**Calculated density of states near the Fermi level and formation energy for crystals that contain silicon**

For 10 crystals that contain silicon I calculated the density of states near the Fermi level and formation energy with PBE, using GPAW. The results are in the table. Mean atomic mass is taken from the formula and is not an output of the runs.

\begin{tabular}{lrrr}
\hline
crystal & mean atomic mass (u) & DOS within 0.2 eV of the Fermi level (states/eV per atom) & formation energy (eV/atom) \\
\hline
Ga3Pd4Si (R3) & 82.9 & 0.21 & -0.627 \\
LuSi2 (P6/mmm) & 77.0 & 0.55 & -0.406 \\
ZrSi3Ge3C (R3m) & 50.7 & 0.32 & 0.189 \\
Si6GePb (P3m1) & 56.0 & 0.15 & 0.194 \\
SnGeSiC (P-4m2) & 57.9 & 0.21 & 0.518 \\
PtW3Si5 (Imm2) & 98.6 & 0.51 & -0.147 \\
HfTaSi (Amm2) & 129.2 & 0.71 & -0.314 \\
Co3PtSi4 (R3) & 60.5 & 0.44 & -0.483 \\
Si2GeC (P6\_3mc) & 35.2 & 0.20 & 0.382 \\
HfCoNi2Si4 (Pm) & 58.4 & 0.52 & -0.443 \\
\hline
\end{tabular}

I get the highest density of states near the Fermi level for HfTaSi, at 0.71 states/eV per atom, and the lowest density of states near the Fermi level for Si6GePb, at 0.15 states/eV per atom. As a rule in this table, a higher mean atomic mass goes together with a higher density of states near the Fermi level. An exception is Ga3Pd4Si: its mean atomic mass is higher than that of HfCoNi2Si4 (82.9 u against 58.4 u), yet its density of states near the Fermi level is lower (0.21 states/eV per atom against 0.52 states/eV per atom).